**Table of density and minimum direct gap for crystals that contain copper**

For 12 crystals that contain copper, the density and minimum direct gap were calculated with PW91 in SIESTA. The results follow.

| crystal | density (g/cm³) | minimum direct gap (eV) |
|---|---|---|
| Cu2PbO2 (C2/c) | 7.85 | 0.750 |
| ScInCu2O4 (P2/m) | 5.29 | 1.255 |
| Rb2Ti2Cu2PN3 (Fmm2) | 4.05 | 0.972 |
| NaCuO (I4/mmm) | 3.62 | 1.400 |
| GaCuO2 (P6_3/mmc) | 6.00 | 1.414 |
| InCuO2 (P6_3/mmc) | 6.05 | 0.493 |
| AlInCu2O4 (P2/m) | 5.64 | 0.974 |
| Na2LiCuSe2 (P-6m2) | 3.66 | 0.460 |
| CuSbSe2 (Pnma) | 5.79 | 0.649 |
| NaLiCu2Se2 (P4mm) | 4.76 | 0.371 |
| LaCuNCl (R3m) | 4.39 | 2.261 |
| AlCuO2 (P6_3/mmc) | 4.96 | 2.547 |

Of all entries, Cu2PbO2 has the highest density, at 7.85 g/cm³. NaCuO has the lowest, at 3.62 g/cm³. The data give no clear trend of minimum direct gap with density.

GaCuO2 and InCuO2 have nearly the same density, 6.00 g/cm³ and 6.05 g/cm³, but clearly different minimum direct gaps, 1.414 eV and 0.493 eV. Dividing the table by whether the crystals contain sodium gives 3 crystals with a mean density of 4.01 g/cm³ and a remainder with a mean of 5.56 g/cm³. The series AlCuO2 4.96 g/cm³, GaCuO2 6.00 g/cm³, InCuO2 6.05 g/cm³ shows a steady rise in density down the group.